Comparison of minimum direct gap and electron affinity across sheets that contain bromine

The table below lists the minimum direct gap and electron affinity of 9 sheets that contain bromine, all calculated with LDA in GPAW. The geometries used here come from an earlier relaxation with rev-vdW-DF2.

```
crystal                     form  minimum direct gap (eV)  electron affinity (eV)
GePbPBr             single layer                     0.94                   4.785
MoBr2O2             single layer                     1.01                   5.877
GaSBr               single layer                     1.42                   5.253
InBr                    3 layers                     1.46                   3.545
Al2InTlBr8              2 layers                     2.20                   4.227
SnPbBr4             single layer                     2.56                   4.620
PbBr2       parallel, Br over Pb                     2.57                   4.343
AlTlBr4                 2 layers                     2.92                   4.222
CdPbBr4             single layer                     3.30                   3.850
```

A larger electron affinity tends to go with a smaller minimum direct gap, although not in every case. One exception is PbBr2 against InBr: PbBr2 has the larger electron affinity (4.343 eV against 3.545 eV), yet its minimum direct gap is larger, at 2.57 eV compared with 1.46 eV. CdPbBr4 has the largest minimum direct gap in the table, at 3.30 eV, while GePbPBr has the smallest minimum direct gap, at 0.94 eV.